I've put the density, mean nearest-neighbour distance, longitudinal speed of sound and bulk modulus of 8 crystals of two elements into the table below. The figures come from RPBE+D3 calculations run in GPAW 26.7.0.

<table>
<tr><th>crystal</th><th>structure</th><th>density (g/cm³)</th><th>mean nearest-neighbour distance (Å)</th><th>longitudinal speed of sound (km/s)</th><th>bulk modulus (GPa)</th></tr>
<tr><td>GaN</td><td>zinc blende</td><td>5.75</td><td>1.99</td><td>7.277</td><td>180.3</td></tr>
<tr><td>CdTe</td><td>wurtzite</td><td>5.64</td><td>2.84</td><td>2.903</td><td>33.9</td></tr>
<tr><td>GaSb</td><td>zinc blende</td><td>5.38</td><td>2.68</td><td>4.040</td><td>48.1</td></tr>
<tr><td>GaAs</td><td>zinc blende</td><td>5.08</td><td>2.49</td><td>4.863</td><td>66.1</td></tr>
<tr><td>InP</td><td>wurtzite</td><td>4.64</td><td>2.57</td><td>4.659</td><td>60.4</td></tr>
<tr><td>AlSb</td><td>zinc blende</td><td>4.17</td><td>2.68</td><td>4.717</td><td>52.9</td></tr>
<tr><td>GaP</td><td>zinc blende</td><td>3.97</td><td>2.39</td><td>6.087</td><td>81.5</td></tr>
<tr><td>AlAs</td><td>zinc blende</td><td>3.64</td><td>2.47</td><td>5.856</td><td>71.2</td></tr>
</table>

The longitudinal speed of sound is highest for GaN, at 7.277 km/s, and lowest for CdTe, at 2.903 km/s. In most cases a higher longitudinal speed of sound goes with a higher bulk modulus, although there are exceptions. AlSb has a higher longitudinal speed of sound than InP (4.717 km/s against 4.659 km/s), but its bulk modulus, 52.9 GPa, is lower than that of InP, 60.4 GPa.